### Films that contain potassium, calculated electron affinity, ionisation energy and minimum direct gap

The table below lists the electron affinity, ionisation energy and minimum direct gap of 8 films that contain potassium, as calculated with PBE in SIESTA. The structures used here were obtained beforehand by relaxation with PBEsol.

```
crystal         crystal structure    film  electron affinity (eV)  ionisation energy (eV)  minimum direct gap (eV)
K2BiSbTe4(010)               C2/m  11.2 Å                   3.178                     4.1                    0.949
K2PtH4(100)                I4/mmm   5.7 Å                   1.430                     4.5                    3.150
KNa2SbS4(001)               I-42m   3.9 Å                   3.502                     6.0                    2.535
K4ZnP2(11-20)                R-3m  11.2 Å                   1.364                     2.1                    0.742
KSbO3(11-20)                  R-3   5.4 Å                   3.389                     5.9                    2.526
K5Br2Cl3(100)                Immm   6.7 Å                   0.975                     5.3                    4.292
KAgSiO3(001)                 C2/c   7.5 Å                   2.648                     5.0                    2.482
KMo3Te3(0001)              P6_3/m   9.1 Å                   3.965                     4.2                    0.217
```

For most entries, a higher ionisation energy is accompanied by a larger minimum direct gap. An exception is found in KNa2SbS4(001) and K5Br2Cl3(100): KNa2SbS4(001) has the higher ionisation energy of the two (6.0 eV against 5.3 eV), yet its minimum direct gap is smaller than that of K5Br2Cl3(100) (2.535 eV against 4.292 eV). In this set, the ionisation energy is highest for KNa2SbS4(001) and lowest for K4ZnP2(11-20), with values of 6.0 eV and 2.1 eV. The mean ionisation energy is 5.3 eV among the 3 crystals that contain antimony and 4.2 eV among those that do not.